### A table of distance to the site's neighbours and change in volume per atom for point defects in crystals that contain zinc

Here are 10 point defects in crystals that contain zinc, each with its distance to the site's neighbours and change in volume per atom as calculated with PBEsol in VASP 6.6.1.

| crystal | crystal structure | defect | mean distance to neighbours (Å) | change in volume (%) |
|---|---|---|---|---|
| ZnCd3Se2S2 | R3m | 25% Cl | 2.77 | 3.25 |
| NaZnAs | P4/nmm | 25% Te, +2.25% biaxial strain in the (001) plane | 2.80 | 2.85 |
| Zn2Sn3O8 | P6_3mc | Bi-doped, cell of 26 atoms | 2.41 | 11.59 |
| ZnAl2 | P-3m1 | Cd-doped, cell of 24 atoms | 2.88 | 1.72 |
| ZnO | wurtzite | F-doped, cell of 36 atoms | 2.17 | 1.66 |
| ZnNi | P4/mmm | 12.5% Fe | 2.55 | 0.71 |
| Zn5SeS4 | R3m | In-doped, cell of 40 atoms | 2.60 | 2.23 |
| MgZnO2 | P4/mmm | N-doped, cell of 32 atoms | 2.09 | 0.11 |
| Mg6ZnCdO8 | P4/mmm | N-doped, cell of 32 atoms | 2.15 | 0.23 |
| CaZn2O3 | P3m1 | Fe-doped, cell of 24 atoms | 1.98 | 0.40 |

The change in volume per atom mostly goes up with the distance to the site's neighbours. The tendency does not hold for Cd-doped ZnAl2 and Bi-doped Zn2Sn3O8. With 2.88 Å, Cd-doped ZnAl2 has a larger distance to the site's neighbours than Bi-doped Zn2Sn3O8 (2.41 Å), while its change in volume per atom, 1.72 %, is smaller than that of Bi-doped Zn2Sn3O8 (11.59 %).

The range of distance to the site's neighbours runs from 1.98 Å for Fe-doped CaZn2O3 up to 2.88 Å for Cd-doped ZnAl2. Crystals that contain oxygen (5 of them) average 2.16 Å in distance to the site's neighbours, against 2.72 Å for the remainder.